Calculations with PBEsol, performed in VASP, provide the minimum direct gap, reflectance at 589 nm and lattice parameter a of the 10 crystals of space group R-3 that contain oxygen tabulated below.

| crystal | minimum direct gap (eV) | reflectance at 589 nm (%) | a (Å) |
|---|---|---|---|
| Ba2BiSbO6 | 2.7 | 20 | 6.08 |
| Ba2TaBiO6 | 2.5 | 20 | 6.09 |
| MgSiO3 | 6.1 | 8 | 4.75 |
| LiVO3 | 2.6 | 25 | 4.88 |
| La2ScAlO6 | 4.4 | 16 | 5.56 |
| La2AlGaO6 | 4.4 | 15 | 5.44 |
| La2AlInO6 | 4.3 | 15 | 5.64 |
| VAuO3 | 0.4 | 44 | 4.95 |
| VCuO3 | 0.7 | 56 | 4.91 |
| VAgO3 | 1.4 | 40 | 5.01 |

Of all crystals listed, VCuO3 shows the highest reflectance at 589 nm (56 %). At the other end of the range stands MgSiO3, with 8 %. The reflectance at 589 nm and the minimum direct gap show a broad tendency to run in opposite directions. Crystals with a higher reflectance at 589 nm mostly have a smaller minimum direct gap.

A counterexample is provided by La2ScAlO6 and La2AlInO6. The former has the higher reflectance at 589 nm, 16 % as opposed to 15 %, but the larger minimum direct gap, 4.4 eV as opposed to 4.3 eV. Descending one group of the periodic table in the series VCuO3 56 %, VAgO3 40 %, VAuO3 44 %, the reflectance at 589 nm follows no uniform direction.